Below are 12 crystals of four elements with their shear modulus, bulk modulus, transverse speed of sound and Poisson's ratio, each calculated with MACE-MPA-0 using MACE.

```
crystal              shear modulus (GPa)  bulk modulus (GPa)  transverse speed of sound (km/s)  Poisson's ratio
K2Y2S3O (Pm)                          26                41.5                               2.9             0.24
V5Ni4Pt4Ge3 (Pm)                      45               165.4                               2.0             0.38
Sc4Pd3PtSb4 (P-43m)                   39                99.7                               2.3             0.33
Zn12Te10SeS (P1)                      21                47.0                               2.0             0.30
TaAu3Te2S2 (Cmm2)                     10                19.9                               1.1             0.29
MgHfIn2O6 (P-3m1)                     43               149.5                               2.5             0.37
CdCu2GeTe4 (Ama2)                     11                38.1                               1.4             0.37
HfTi2RuO8 (C2/m)                      83               204.1                               3.7             0.32
VWSi3Ge (Amm2)                       144               198.2                               4.2             0.21
AlGa5In2As8 (Cm)                      27                59.8                               2.3             0.30
TiCrMoN3 (P3m1)                       66               235.0                               3.1             0.37
HfTiCN (P4/mmm)                      192               274.8                               4.5             0.22
```

HfTiCN shows the highest bulk modulus in the table, at 274.8 GPa, while TaAu3Te2S2 shows the lowest bulk modulus, at 19.9 GPa. As a rule, the shear modulus is higher where the bulk modulus is higher, with some exceptions. Against the trend, the shear modulus of TiCrMoN3 is lower than that of VWSi3Ge, 66 GPa against 144 GPa, although its bulk modulus is higher, 235.0 GPa against 198.2 GPa. Averaged over the 3 crystals that contain titanium, the bulk modulus is 238.0 GPa. The remaining crystals average 91.0 GPa.